We calculate the shear modulus and density of 11 crystals that contain rhodium with r2SCAN in the unnamed code, and the following table reports the results.

| crystal | shear modulus (GPa) | density (g/cm³) |
|---|---|---|
| Cu2PtRh (P4mm) | 77.0 | 13.5 |
| VRh3 (Cu3Au type) | 171.5 | 11.1 |
| Al2RhOs (Heusler) | 137.3 | 10.8 |
| GaRh5P (P4/mmm) | 87.7 | 10.5 |
| V3Rh5 (Amm2) | 113.3 | 10.3 |
| NaLi2Lu3Rh3Sb3 (Imm2) | 53.2 | 9.5 |
| AlCuRh2 (Pmm2) | 86.1 | 9.3 |
| Nb6CoRh (Pm-3) | 90.6 | 9.0 |
| Al4Rh3Ru (Im-3m) | 127.4 | 8.2 |
| Rh2O3 (R-3c) | 112.5 | 8.0 |
| AlRh (NiAs type) | 73.8 | 7.8 |

Across the table, the shear modulus and the density vary without a recognizable pattern. The shear modulus hardly separates V3Rh5 from Rh2O3 (113.3 GPa against 112.5 GPa), but the density does: 10.3 g/cm³ for V3Rh5, 8.0 g/cm³ for Rh2O3. For the density, Cu2PtRh marks the upper end of the table at 13.5 g/cm³, and AlRh marks the lower end at 7.8 g/cm³.